# Crystals that contain zirconium: density and mean nearest-neighbour distance

Below are the density and mean nearest-neighbour distance of 12 crystals that contain zirconium. The values are results of rigid-ion Morse calculations carried out with LAMMPS 22 Jul 2025. The column of mean atomic mass is derived from the formula of each crystal rather than calculated. Calculations of this kind do not show whether all of these crystals can be made. Some of them exist only on paper.

| crystal | density (g/cm³) | mean nearest-neighbour distance (Å) | mean atomic mass (u) |
|---|---|---|---|
| ZrTiSi2O8 (P321) | 2.237 | 1.697 | 27 |
| ZrSi2GeO8 (I-4) | 4.880 | 1.701 | 29 |
| ZrTi3O8 (P2) | 4.588 | 1.924 | 30 |
| ZrSiO4 (P2_12_12) | 4.815 | 1.799 | 31 |
| ZrTiO4 (P-42_1m) | 4.836 | 1.993 | 34 |
| Zr2SiGeO8 (P2/m) | 5.274 | 1.882 | 34 |
| Mg2ZrSnO6 (Fm-3m) | 4.410 | 2.181 | 35 |
| Zr3SiO8 (P2/m) | 5.102 | 1.968 | 36 |
| SrCaZrTiO6 (I-4) | 4.756 | 2.090 | 36 |
| Zr2SiSnO8 (P-1) | 5.549 | 1.930 | 38 |
| SrCaZr2O6 (Amm2) | 4.731 | 2.198 | 41 |
| ZrSnO4 (Pmn2_1) | 6.120 | 2.060 | 46 |

The mean nearest-neighbour distance ranges from 1.697 Å for ZrTiSi2O8 to 2.198 Å for SrCaZr2O6. The mean nearest-neighbour distance and the mean atomic mass tend to increase together: crystals with a larger mean nearest-neighbour distance mostly have a higher mean atomic mass. Mg2ZrSnO6 has a larger mean nearest-neighbour distance than Zr2SiSnO8 (2.181 Å against 1.930 Å), but its mean atomic mass is lower (35 u against 38 u). ZrTi3O8 and Zr2SiSnO8 have nearly the same mean nearest-neighbour distance (1.924 Å and 1.930 Å) but clearly different mean atomic masses (30 u and 38 u).